### Results for crystals that contain aluminium: mean nearest-neighbour distance, maximum zone-centre phonon frequency without LO shift and minimum optical phonon frequency

Listed below are 12 crystals that contain aluminium together with their mean nearest-neighbour distance, maximum zone-centre phonon frequency without LO shift and minimum optical phonon frequency. Each value comes from a calculation with PET-OMat-S in UPET 0.3.1.

| crystal | mean nearest-neighbour distance (Å) | max. phonon at Γ, no LO shift (cm⁻¹) | min. optical phonon at Γ (cm⁻¹) |
|---|---|---|---|
| AlRuBi2O6 (Pmm2) | 2.0040 | 658.75 | -95.50 |
| Al2Ga2Ni7 (P-6m2) | 2.3708 | 376.76 | -63.62 |
| AlCd7 (P4/mmm) | 3.1129 | 152.56 | 29.52 |
| La2VAlO6 (P4/mmm) | 2.0727 | 702.50 | 35.45 |
| AlFe6SbN2 (Fm-3m) | 2.0503 | 660.01 | 47.83 |
| Al2BSbAs2 (P3m1) | 2.3835 | 551.55 | 55.65 |
| Lu6AlGaC2 (P4/mmm) | 2.5586 | 538.61 | 58.39 |
| AlGaPt (R-3m) | 2.5606 | 272.36 | 58.86 |
| AlFeAs2O6 (R3m) | 1.8624 | 755.80 | 70.25 |
| LiAl2AuPd4 (R-3m) | 2.5862 | 450.25 | 80.53 |
| Ti6AlBSb (P-6) | 2.5565 | 548.10 | 126.21 |
| Li2AlAg (F-43m) | 2.7308 | 383.46 | 167.92 |

At the upper end of the mean nearest-neighbour distance values is AlCd7, with 3.1129 Å. At the lower end is AlFeAs2O6, with 1.8624 Å. The mean nearest-neighbour distance and the maximum zone-centre phonon frequency without LO shift mostly move in opposite directions. A crystal with a larger mean nearest-neighbour distance usually has a lower maximum zone-centre phonon frequency without LO shift.

Comparing Lu6AlGaC2 with Al2Ga2Ni7 shows an exception. The mean nearest-neighbour distance of Lu6AlGaC2 is larger (2.5586 Å against 2.3708 Å), while its maximum zone-centre phonon frequency without LO shift is higher (538.61 cm⁻¹ against 376.76 cm⁻¹). La2VAlO6 and AlRuBi2O6 likewise go against the tendency. With a mean nearest-neighbour distance of 2.0727 Å, La2VAlO6 is above AlRuBi2O6 at 2.0040 Å. Even so, the maximum zone-centre phonon frequency without LO shift of La2VAlO6 is higher: 702.50 cm⁻¹ against 658.75 cm⁻¹. AlGaPt and Ti6AlBSb have nearly the same mean nearest-neighbour distance (2.5606 Å and 2.5565 Å), yet their values of maximum zone-centre phonon frequency without LO shift differ clearly: 272.36 cm⁻¹ and 548.10 cm⁻¹. Negative values in the phonon frequency table are the usual way of listing imaginary frequencies. Any such entry means the structure, as given, is not stable.